# Calculated band gaps of crystals of space group R3 that contain oxygen

Below are band gaps of 16 crystals of space group R3 that contain oxygen, calculated with LDA (VWN) using FLEUR MaX-R8.1. Geometries come from a prior relaxation with PBE. The column of mean atomic mass is taken from the formulas alone.

| crystal | mean atomic mass (u) | band gap (eV) |
|---|---|---|
| Mg2TiSiO6 | 22.1 | 3.3 |
| Mg2SiSnO6 | 29.1 | 3.3 |
| ScAlGa2O6 | 30.7 | 3.6 |
| Li2MoSnO6 | 32.5 | 2.1 |
| AlGa3O6 | 33.2 | 2.9 |
| Na2TiWO6 | 37.4 | 2.2 |
| Li2TaNbO6 | 38.4 | 3.4 |
| Li2HfMoO6 | 38.4 | 2.4 |
| Zn2GeSnO6 | 41.8 | 1.1 |
| AlGaIn2O6 | 42.2 | 1.9 |
| AlIn3O6 | 46.7 | 1.5 |
| Sc2RuBiO6 | 49.6 | 0.0 |
| Cd2GeSnO6 | 51.2 | 0.6 |
| LaScAlBiO6 | 51.6 | 2.4 |
| TiAg2WO6 | 54.3 | 1.7 |
| FeRuBi2O6 | 67.1 | 0.0 |

As a rule, the entries with a higher mean atomic mass are those with a smaller band gap. LaScAlBiO6 and Zn2GeSnO6 go against this: LaScAlBiO6 has the higher mean atomic mass of the two (51.6 u against 41.8 u), yet its band gap is larger, 2.4 eV against 1.1 eV. Another case runs against the tendency. The mean atomic mass of Li2TaNbO6 (38.4 u) is higher than that of Li2MoSnO6 (32.5 u), whereas the band gap of Li2TaNbO6 (3.4 eV) is larger than the band gap of Li2MoSnO6 (2.1 eV). For the 3 entries that contain bismuth, the mean band gap comes to 0.8 eV, while the rest come to 2.3 eV. Cd2GeSnO6 and LaScAlBiO6 match closely in mean atomic mass (51.2 u, 51.6 u) and still differ clearly in band gap (0.6 eV, 2.4 eV). Band gaps calculated with LDA (VWN) are usually smaller than measured ones. Such calculations leave open whether all of these crystals can be made, since some exist only on paper.